This table gathers calculated values of the band gap and lattice parameter a for 12 crystals of space group C222 that contain nitrogen. All of them come from PBEsol calculations run in VASP 6.6.1.

```
crystal,band gap (eV),a (Å)
Y3AlGa3InN8,1.7,6.60
Y3AlGa2In2N8,0.8,6.58
Y3AlGaIn3N8,0.7,6.56
Zr4Ta4SiCN4,0.0,6.55
Y2Sc5InN8,0.4,6.52
Y2Sc5GaN8,0.2,6.47
Li2Ta3NbIn2N8,0.0,6.18
Ti8C3N,0.0,5.92
Ti8CN3,0.0,5.84
Al3P2N,0.0,5.09
Al2Ga4P3N3,0.9,4.98
Al2GaN3,3.2,4.42
```

- The values for band gap and lattice parameter a appear unrelated in this table.
- If the crystals that contain yttrium are taken separately, their 5 values of lattice parameter a average 6.55 Å, whereas the others average 5.57 Å.
- Among all entries, Y3AlGa3InN8 shows the largest lattice parameter a and Al2GaN3 the smallest lattice parameter a, with values of 6.60 Å and 4.42 Å respectively.

As is common for PBEsol, the calculated band gaps are typically smaller than measured band gaps.